# A table of formation energy and density of states near the Fermi level for crystals that contain tin

Below you will find 16 crystals that contain tin, together with their formation energy and density of states near the Fermi level. These numbers were calculated using VASP and PBE+D3(BJ). Only the mean atomic mass column was not calculated in this way: it is taken from the formula. A calculation like this says nothing about whether all of these crystals can be made. Some exist only on paper.

```
crystal            formation energy (eV/atom)  DOS within 0.2 eV of the Fermi level (states/eV per atom)  mean atomic mass (u)
MoSnTeS3 (P3m1)                         -0.46                                                        0.4                 73.07
TaSn2Se3S3 (P3m1)                       -0.56                                                        0.2                 83.50
TiSn2Se2S4 (C2/m)                       -0.68                                                        0.2                 63.50
GeSnSe4 (P-3m1)                         -0.24                                                        0.2                 84.54
TiNbSnS6 (P3m1)                         -0.99                                                        0.3                 50.20
NbSnS4 (P2/m)                           -0.75                                                        0.4                 56.64
VSnTe4 (P-3m1)                          -0.15                                                        0.7                113.34
NbSnTe4 (P3m1)                          -0.19                                                        0.8                120.34
TaSn2Se3S3 (Cm)                         -0.58                                                        0.2                 83.50
CdSnS3 (R3m)                            -0.43                                                        0.2                 65.46
HfSnTe2S2 (Pm)                          -0.74                                                        0.3                102.75
ZrSnTeSe3 (P3m1)                        -0.74                                                        0.1                 95.74
TaVSnS6 (P312)                          -0.79                                                        0.5                 60.33
TiSnSe3S (Pm)                           -0.73                                                        0.3                 72.59
PtSnSe4 (P-3m1)                         -0.36                                                        0.2                104.95
MoSnSe4 (P-6m2)                         -0.29                                                        0.3                 88.42
```

The highest formation energy in this table is that of VSnTe4, -0.15 eV/atom, while the lowest is that of TiNbSnS6, -0.99 eV/atom. There is a tendency here: the higher the formation energy, the higher the mean atomic mass. It does not hold for every pair. Not every pair follows this. The mean atomic mass of CdSnS3 (65.46 u) is lower than that of HfSnTe2S2 (102.75 u), even though CdSnS3 has a higher formation energy, -0.43 eV/atom against -0.74 eV/atom. Splitting the table in two is useful here: the 10 crystals that contain sulfur average -0.67 eV/atom in formation energy, and the others average -0.33 eV/atom.